Table of formation energy and density for crystals that contain indium

The formation energy and density of 10 crystals that contain indium are given below. These values come from calculations with PET-OMAD-S+D3(BJ) in UPET. The mean atomic mass is not a calculated result. It follows directly from the chemical formula.

```
crystal	structure	formation energy (eV/atom)	density (g/cm³)	mean atomic mass (u)
YAl2InN4	R3m	-1.0416	6.15	39.2
InAlN2	I-42d	-0.7921	5.64	42.5
YScInN3	P3m1	-1.3661	6.52	48.5
AlGaIn4N6	Pc	-0.3346	6.47	53.3
AlGaIn4N6	Pm	-0.3344	6.47	53.3
Al5InAs6	P3m1	-0.3070	4.20	58.3
GaInP2	P3m1	-0.2261	4.63	61.6
AlGa7In4As6P6	P1	-0.2311	4.97	67.1
AlGaIn3As5	Cm	-0.1925	5.39	81.6
LiInCd2Se4	I-42m	-0.6423	5.30	82.8
```

The formation energy ranges from -1.3661 eV/atom for YScInN3 to -0.1925 eV/atom for AlGaIn3As5. So AlGaIn3As5 has the highest value, and YScInN3 has the lowest. There is a general trend between the formation energy and the mean atomic mass. It is not strict, but a higher formation energy mostly means a higher mean atomic mass.

Al5InAs6 and LiInCd2Se4 run against this tendency. Although Al5InAs6 has the higher formation energy (-0.3070 eV/atom, compared with -0.6423 eV/atom for LiInCd2Se4), its mean atomic mass of 58.3 u is lower than the 82.8 u of LiInCd2Se4. Of the crystals in the table, 5 contain gallium. Their average formation energy is -0.2637 eV/atom. For the remaining crystals the average is -0.8298 eV/atom.